## Survey of crystals that contain cadmium with respect to density, maximum zone-centre phonon frequency without LO shift and minimum optical phonon frequency

The following table contains 7 crystals that contain cadmium. For each, the density, maximum zone-centre phonon frequency without LO shift and minimum optical phonon frequency were computed with PET-OMAD-S in UPET.

```
crystal       structure  density (g/cm³)  max. phonon at Γ, no LO shift (cm⁻¹)  min. optical phonon at Γ (cm⁻¹)
Cd3Pd        Cu3Au type             10.2                                174.92                              107
LiCd2Ge           F-43m              6.6                                233.88                               78
Zn2Cd3Se3S2          Cm              5.3                                309.94                               39
CdCu2SnSe4        I-42m              5.8                                221.66                               46
Tl2CdTe4            I-4              7.0                                152.78                               39
CdCu5            P6/mmm              8.8                                327.32                              −59
CdPb2SeS2          P3m1              7.6                                227.08                               47
```

The density ranges from 5.3 g/cm³ for Zn2Cd3Se3S2 to 10.2 g/cm³ for Cd3Pd. In this table, the minimum optical phonon frequency shows no clear dependence on the density. For the 3 crystals that contain selenium, the density averages 6.2 g/cm³. The corresponding figure for the other crystals is 8.2 g/cm³.

By convention, imaginary phonon frequencies appear in the table below as negative values, and a structure with such a mode is not stable in this form.